We used Quantum ESPRESSO 7.5 with PBE to calculate the formation energy and band gap of 6 crystals that contain cadmium, and the table summarizes what came out.

| crystal | formation energy (eV/atom) | band gap (eV) |
|---|---|---|
| Mn2CdO4 (Fddd) | -1.52 | 0.90 |
| ZnCdSn2PbSe5 (Cm) | -0.45 | 0.23 |
| CdHg4Se4S (Imm2) | -0.27 | 0.00 |
| Mg3Cd4O7 (R3m) | -1.63 | 0.00 |
| Cd2Hg2Te3Se (Pmm2) | -0.31 | 0.00 |
| TiCdSO2 (P4/mmm) | -1.69 | 0.00 |

The highest formation energy in the table belongs to CdHg4Se4S, at -0.27 eV/atom, while TiCdSO2 has the lowest, at -1.69 eV/atom. Across this set, knowing the band gap of a crystal says little about its formation energy.